### Table of calculated band gap and surface energy: films with (101) faces

The table reports band gap and surface energy for 18 films with (101) faces. These values were not measured but calculated, with HSE06 in the unnamed code.

```
crystal         crystal structure    film  band gap (eV)  surface energy (J/m²)
SrB2C2(101)                I4/mcm   8.9 Å           1.09                  1.266
LaZnPO(101)                P4/nmm   3.6 Å           2.63                  0.672
SrAlGaSe4(101)             P4/nbm   9.6 Å           2.92                  0.556
SrAlGaS4(101)              P4/nbm   9.2 Å           3.58                  0.681
Sr3Al2O6(101)              I4/mmm  11.0 Å           3.67                  0.934
Ba3Lu2O6(101)              I4/mmm   8.4 Å           3.83                  0.661
ScVO4(101)                 I4_1/a  13.2 Å           4.21                  0.746
BiVO4(101)                 I4_1/a   4.7 Å           4.60                  0.118
YVO4(101)                  I4_1/a  13.7 Å           4.67                  0.936
TiO2(101)                I4_1/amd   3.5 Å           4.83                  0.453
HfGeO4(101)                I4_1/a  13.2 Å           5.14                  1.629
CaMoO4(101)                I4_1/a   9.5 Å           5.38                  0.536
GeO2(101)                P4_12_12   4.1 Å           5.52                  0.373
LaNbO4(101)                I4_1/a   4.9 Å           5.78                  0.766
HfO2(101)                P4_2/nmc   8.8 Å           5.96                  1.197
SiO2(101)                  rutile   9.0 Å           6.10                  2.027
CaWO4(101)                 I4_1/a   4.7 Å           6.61                  0.403
BeO(101)                 P4_2/mnm  11.6 Å           7.19                  1.715
```

Values of the surface energy range from 0.118 J/m² for BiVO4(101) to 2.027 J/m² for SiO2(101). No clear relation between surface energy and band gap is apparent in this table.